Maximum shift of a host atom and defect formation energy of silicon vacancies: calculated values

The following table holds the maximum shift of a host atom and defect formation energy of 10 silicon vacancies. The values come from calculations in GPAW 26.7.0 with r2SCAN.

| crystal | crystal structure | defect | max. shift of a host atom (Å) | defect formation energy (eV) |
|---|---|---|---|---|
| Si2GeSnO8 | Cmm2 | Si vacancy (site 1 of 2), cell of 23 atoms | 0.16 | 14.455 |
| Si5GeSn2 | P-42m | Si vacancy (next to 1 Ge, 1 Si and 2 Sn), cell of 31 atoms | 0.44 | 2.289 |
| Si3SnO8 | Cmmm | Si vacancy (site 1 of 2), cell of 23 atoms | 0.26 | 13.964 |
| Si7Ge3 | C2 | Si vacancy (site 3 of 4), cell of 29 atoms | 0.28 | 3.724 |
| Si7Ge | I-42m | Si vacancy (site 1 of 3), cell of 31 atoms | 0.13 | 3.845 |
| Si4GeC | P3m1 | Si vacancy (site 4 of 4), cell of 23 atoms | 0.20 | 1.764 |
| SiGe2 | P3m1 | Si vacancy (site 1 of 2), cell of 23 atoms | 0.44 | 2.683 |
| Si3Ge | Pm | Si vacancy (site 1 of 9), cell of 23 atoms | 0.33 | 3.373 |
| RhSi | P2_13 | Si vacancy, cell of 31 atoms | 0.10 | 1.792 |
| Si7Sn | P-43m | Si vacancy (next to 4 Si), cell of 31 atoms | 0.52 | 2.978 |

The Si vacancy in Si7Sn shows the largest maximum shift of a host atom in the table, 0.52 Å. The smallest maximum shift of a host atom, 0.10 Å, belongs to the Si vacancy in RhSi. The table shows no clear relation between the defect formation energy and the maximum shift of a host atom.

Defect energies are given for neutral defects, with atoms exchanged with the pure elements.